Using MACE 0.3.16 with MACE-MPA-0, we calculated the density and volume per atom of 15 crystals that contain lanthanum, and the results are collected in the table. Values of mean atomic mass follow from the formula alone.

\begin{tabular}{lrrrr}
\hline
crystal & structure & density (g/cm³) & volume per atom (Å³) & mean atomic mass (u) \\
\hline
LaRu4P12 & Im-3 & 5.697 & 15.69 & 53.82 \\
NaLaNi2O4 & Amm2 & 5.041 & 14.13 & 42.91 \\
La2Fe3Ru3Si4 & P2/m & 7.382 & 16.14 & 71.74 \\
LaY2Al3O9 & Cm & 4.748 & 12.63 & 36.11 \\
LaPd5 & P6/mmm & 9.700 & 19.15 & 111.83 \\
La2Sb & I4/mmm & 6.731 & 32.86 & 133.19 \\
La3YO6 & Pm & 6.279 & 15.91 & 60.16 \\
La2HfS2N2 & P-6m2 & 6.419 & 20.27 & 78.35 \\
LaNi2As2 & I4/mmm & 7.760 & 17.38 & 81.23 \\
LaFePtSn2 & I-4m2 & 9.233 & 22.56 & 125.45 \\
LaAl6 & Pm-3m & 2.274 & 31.38 & 42.97 \\
LaCuSe2 & R-3m & 4.350 & 34.39 & 90.10 \\
RbLaTiO4 & I4mm & 4.699 & 16.97 & 48.03 \\
LaRhSi3 & I4mm & 5.920 & 18.29 & 65.22 \\
La2O3 & Pnma & 6.755 & 16.02 & 65.16 \\
\hline
\end{tabular}

Crystals with a larger volume per atom mostly have a higher mean atomic mass as well, though not without exceptions. For LaAl6 (volume per atom 31.38 Å³, mean atomic mass 42.97 u) and La2Fe3Ru3Si4 (volume per atom 16.14 Å³, mean atomic mass 71.74 u), the tendency fails: the larger volume per atom belongs to LaAl6, yet its mean atomic mass is lower. LaCuSe2 has the largest volume per atom in the table, at 34.39 Å³, and LaY2Al3O9 the smallest, at 12.63 Å³.